Calculated electron affinity, ionisation energy and band gap of sheets that contain bismuth

This table reports calculated electron affinity, ionisation energy and band gap for 8 sheets that contain bismuth. All values come from PBE calculations performed in PySCF 2.15.1. The calculations were performed on structures that had been relaxed with PBEsol beforehand.

```
crystal    electron affinity (eV)  ionisation energy (eV)  band gap (eV)
MnBi2S4                      4.60                     5.5          0.901
BiSbTe3                      4.32                     5.1          0.823
MnBi2Te4                     3.92                     4.7          0.732
MnBi2Se4                     4.45                     5.1          0.660
CdBiSbTe4                    4.33                     4.9          0.615
MnBiSbTe4                    3.90                     4.4          0.544
Bi4Te3S3                     5.07                     5.6          0.495
ZnBiSbTe4                    4.34                     4.7          0.386
```

Crystals with a higher ionisation energy tend to have a larger electron affinity as well, although the trend is not without exceptions. One departure from the trend concerns BiSbTe3 and ZnBiSbTe4. With 5.1 eV against 4.7 eV, BiSbTe3 has the higher ionisation energy, but its electron affinity (4.32 eV) is smaller than that of ZnBiSbTe4 (4.34 eV).